What follows are calculated transverse speeds of sound for 13 crystals that contain zinc. I did the calculations in MACE 0.3.16 at the MACE-MPA-0 level. The mean atomic mass is not something I calculated. It follows directly from the formula.

```
crystal        structure  transverse speed of sound (km/s)  mean atomic mass (u)
Mg2ZnCdO4             Pm                             2.685                  36.3
Zn2SiO4             Pbam                             3.297                  31.8
MgZnSnO4            Pmma                             3.184                  38.9
Mg3Zn4O7             R3m                             3.236                  31.9
Mg3Zn2CdO6          P3m1                             3.603                  34.3
MgZn3Se4            Pmm2                             2.248                  67.0
ZnFe2Se4          spinel                             2.225                  70.4
Zn2Pt       antifluorite                             1.145                 108.6
VZn3          Cu3Au type                             2.999                  61.8
Mn2ZnAl           P4/mmm                             3.414                  50.6
ZnSn2PbO6             R3                             2.787                  60.6
MnZn3O4            Pm-3m                             2.931                  39.4
ZnAg2SnS4           Ama2                             1.764                  66.0
```

I see a general trend: a higher transverse speed of sound usually comes with a lower mean atomic mass. I'd point out VZn3 and Mg2ZnCdO4 as a counterexample. VZn3 has a transverse speed of sound of 2.999 km/s and Mg2ZnCdO4 one of 2.685 km/s, while their mean atomic masses are 61.8 u and 36.3 u, so the mean atomic mass of VZn3 is higher. I get the highest transverse speed of sound for Mg3Zn2CdO6 (3.603 km/s) and the lowest transverse speed of sound for Zn2Pt (1.145 km/s). The 7 crystals that contain oxygen have a mean transverse speed of sound of 3.103 km/s. For the others it is 2.299 km/s.